Computed values: outward shift of the neighbours, defect formation energy and maximum shift of a host atom of gold vacancies

The table covers 13 gold vacancies. Its columns give the outward shift of the neighbours, defect formation energy and maximum shift of a host atom, computed with PBEsol in Quantum ESPRESSO.

```
crystal  crystal structure                                                 defect  mean outward shift of neighbours (Å)  defect formation energy (eV)  max. shift of a host atom (Å)
ZnAu             NiAs type                           Au vacancy, cell of 31 atoms                                 -0.14                          1.19                           0.16
Al2Au         antifluorite                           Au vacancy, cell of 23 atoms                                 -0.11                          3.07                           0.11
Co3Au           Cu3Au type                           Au vacancy, cell of 31 atoms                                 -0.10                          2.76                           0.10
GaAu5                  R32  Au vacancy (next to 10 Au and 2 Ga), cell of 23 atoms                                 -0.07                          0.39                           0.17
Cu3Au                P-6m2                           Au vacancy, cell of 35 atoms                                 -0.05                          0.30                           0.07
Au                     fcc                           Au vacancy, cell of 26 atoms                                 -0.05                          0.45                           0.05
AgAu2                P-3m1                           Au vacancy, cell of 26 atoms                                 -0.05                          0.81                           0.05
HfAu2               I4/mmm                           Au vacancy, cell of 26 atoms                                 -0.04                          0.75                           0.11
Li3Au                Fm-3m                           Au vacancy, cell of 31 atoms                                 -0.03                          1.75                           0.19
Ti3Au                Pm-3n                           Au vacancy, cell of 31 atoms                                  0.02                          4.50                           0.02
Mg6AgAu             P4/mmm                           Au vacancy, cell of 31 atoms                                  0.07                          2.12                           0.15
RbAu             CsCl type                           Au vacancy, cell of 31 atoms                                  0.09                         -0.40                           0.09
CsAuCl3             I4/mmm             Au vacancy (2-fold site), cell of 29 atoms                                  0.44                          1.00                           0.44
```

There is no clear link between defect formation energy and outward shift of the neighbours in this table. The Au vacancy in CsAuCl3 has the largest outward shift of the neighbours in the table, at 0.44 Å. The Au vacancy in ZnAu has the smallest outward shift of the neighbours, at -0.14 Å.